### Maximum gap near the Fermi level and maximum atomic spin moment across point defects in crystals that contain oxygen

The table below lists maximum gap near the Fermi level and maximum atomic spin moment for 14 point defects in crystals that contain oxygen. These are calculated values, obtained with PBE0 using the unnamed code. The atomic positions and cell shapes were taken from a prior PBEsol relaxation.

| crystal | crystal structure | defect | max. gap near the Fermi level (eV) | max. spin moment of an atom (μB) |
|---|---|---|---|---|
| Si2GeSnO8 | C2 | Fe-doped, cell of 48 atoms | 3.086 | 3.09 |
| Li4Co3OF8 | Cm | Co vacancy (site 1 of 3), cell of 47 atoms | 2.169 | 2.66 |
| SrHfTiPbO6 | I-4 | V-doped, cell of 40 atoms | 1.905 | 0.83 |
| Al2O3 | C2/m | Al vacancy (6-fold site), cell of 29 atoms | 4.966 | 0.64 |
| Sc3Zn2InO8 | Cm | Zn vacancy (site 1 of 2), cell of 27 atoms | 2.528 | 0.61 |
| Mg3Zn2O5 | R-3m | N-doped, cell of 40 atoms | 3.072 | 0.55 |
| Sc2TiSiO7 | Cm | Sc vacancy, cell of 32 atoms | 3.083 | 0.52 |
| SrTiO3 | I4/mcm | Ti vacancy, cell of 39 atoms | 1.881 | 0.47 |
| ScZnAlO4 | R3m | Al vacancy, cell of 27 atoms | 4.022 | 0.46 |
| YNbO4 | P2/c | H interstitial, cell of 25 atoms | 3.764 | 0.37 |
| Ba2TiSnO6 | Amm2 | As-doped, cell of 30 atoms | 0.941 | 0.36 |
| MgZn7O8 | P3m1 | P-doped, cell of 48 atoms | 1.007 | 0.29 |
| SiO2 | P3_221 | Al-doped, cell of 54 atoms | 6.819 | 0.22 |
| Al2GaInO6 | Cm | Pb-doped, cell of 40 atoms | 2.046 | 0.15 |

In this table there is no clear relation between the maximum atomic spin moment and the maximum gap near the Fermi level. The largest maximum gap near the Fermi level in the table belongs to Al-doped SiO2 (6.819 eV), and the smallest to As-doped Ba2TiSnO6 (0.941 eV). Among the crystals, 3 contain silicon. Their average maximum gap near the Fermi level is 4.329 eV, against 2.573 eV for the rest of the table.